Using VASP with PBEsol, we calculated the maximum shift of a host atom and outward shift of the neighbours of 9 hydrogen vacancies. The table summarizes the values.

| crystal | crystal structure | defect | max. shift of a host atom (Å) | mean outward shift of neighbours (Å) |
|---|---|---|---|---|
| NaHS | P2_1/m | H vacancy, cell of 35 atoms | 0.2 | 0.01 |
| CaH2 | Pnma | H vacancy (4-fold site), cell of 23 atoms | 0.1 | 0.02 |
| NaH | rock salt | H vacancy, cell of 31 atoms | 0.1 | 0.06 |
| CeY2H9 | P-3m1 | H vacancy (next to 1 Ce, 10 H and 3 Y), cell of 35 atoms | 0.8 | -0.17 |
| CsPH2O4 | P2_1/m | H vacancy (1-fold site), cell of 31 atoms | 0.2 | 0.14 |
| Cu4HN | P-42m | H vacancy, +1.2% biaxial strain in the (001) plane, cell of 23 atoms | 0.1 | -0.13 |
| La2H5 | I4_1/amd | H vacancy (14-fold site), cell of 27 atoms | 0.1 | -0.02 |
| LuH2 | fluorite | H vacancy, cell of 23 atoms | 0.0 | 0.00 |
| NaH2N | Fddd | H vacancy, cell of 31 atoms | 0.8 | 0.04 |

The largest outward shift of the neighbours in the table belongs to the H vacancy in CsPH2O4 (0.14 Å), and the smallest belongs to the H vacancy in CeY2H9 (-0.17 Å). There is no clear connection between the outward shift of the neighbours and the maximum shift of a host atom of these crystals.